We consider here 16 crystals of space group C2/c, whose longitudinal speed of sound, bulk modulus and transverse speed of sound were computed with PBEsol in the unnamed code and are listed in the table that follows.

| crystal | longitudinal speed of sound (km/s) | bulk modulus (GPa) | transverse speed of sound (km/s) |
|---|---|---|---|
| AlInSe2 | 2.844 | 23 | 1.615 |
| BaTiS4 | 4.009 | 35 | 1.966 |
| Rb2KF3 | 3.783 | 30 | 2.090 |
| Sr3Si2Sb4 | 3.728 | 36 | 2.164 |
| FeTeO4F | 4.176 | 42 | 2.457 |
| LaBiO4 | 4.939 | 119 | 2.606 |
| YBiO4 | 5.290 | 136 | 2.771 |
| SrCoGe2O6 | 5.628 | 108 | 2.872 |
| Ca2In2O5 | 5.799 | 114 | 3.023 |
| CaCdSi2O6 | 5.970 | 96 | 3.074 |
| SbO2 | 5.155 | 92 | 3.084 |
| Sr3Si2P4 | 5.374 | 52 | 3.176 |
| FeSO4F | 5.525 | 53 | 3.333 |
| Ga2GeO5 | 6.728 | 164 | 3.383 |
| NaMgBO3 | 7.014 | 100 | 3.383 |
| Na2Al3AgO6 | 7.208 | 147 | 3.904 |

In most cases, the crystal with the higher bulk modulus of a given pair is also the one with the higher longitudinal speed of sound. Compare YBiO4 with CaCdSi2O6: the bulk modulus is higher for YBiO4 (136 GPa, against 96 GPa), whereas the longitudinal speed of sound is lower (5.290 km/s, against 5.970 km/s). Likewise, LaBiO4 has a higher bulk modulus than FeSO4F (119 GPa and 53 GPa respectively), but the longitudinal speed of sound of LaBiO4, at 4.939 km/s, is lower than that of FeSO4F, at 5.525 km/s. The 11 crystals that contain oxygen have a mean bulk modulus of 106 GPa, the remainder one of 35 GPa. No crystal in the table exceeds Ga2GeO5 in bulk modulus (164 GPa), and none falls below AlInSe2 (23 GPa).